### Crystals that contain oxygen: effective electron mass, band gap and effective hole mass

The table gives calculated values of the effective electron mass, band gap and effective hole mass for 11 crystals that contain oxygen. The calculations were done in the unnamed code with r2SCAN+rVV10. A separate method, PBEsol, was used to relax the crystal structures before these calculations were made. The mean atomic mass does not come from the calculations, since it is fixed by the chemical formula.

```
crystal	structure	mean atomic mass (u)	electron mass (mₑ)	band gap (eV)	hole mass (mₑ)
Zr2Hf2TiO10	R-3m	50	3.415	2.412	0.9
Mn2Sb2O7	Fd-3m	42	2.419	0.614	4.2
MnCoC2O6	R-3	23	2.185	1.176	3.6
Nb2Mn2O7	C2/m	37	1.598	1.467	1.6
Zr2TiPb3O9	Amm2	66	1.294	3.047	0.6
Y2Mn2O7	Fd-3m	36	1.018	1.855	1.8
Lu2Mn2O7	Fd-3m	52	0.990	1.903	1.6
Sr3Zr2TiO9	Cmmm	42	0.723	3.020	1.4
BaSc2HfO6	P4/mmm	50	0.632	1.952	1.1
GaBiO3	R32	65	0.485	1.785	1.2
KLaTaBiO6	P4mm	66	0.480	2.030	0.8
```

When the crystals are compared, those with a larger band gap usually show a smaller effective hole mass, though there may be exceptions. Lu2Mn2O7 departs from this tendency: its band gap is larger than that of GaBiO3 (1.903 eV against 1.785 eV), yet its effective hole mass is larger (1.6 mₑ against 1.2 mₑ).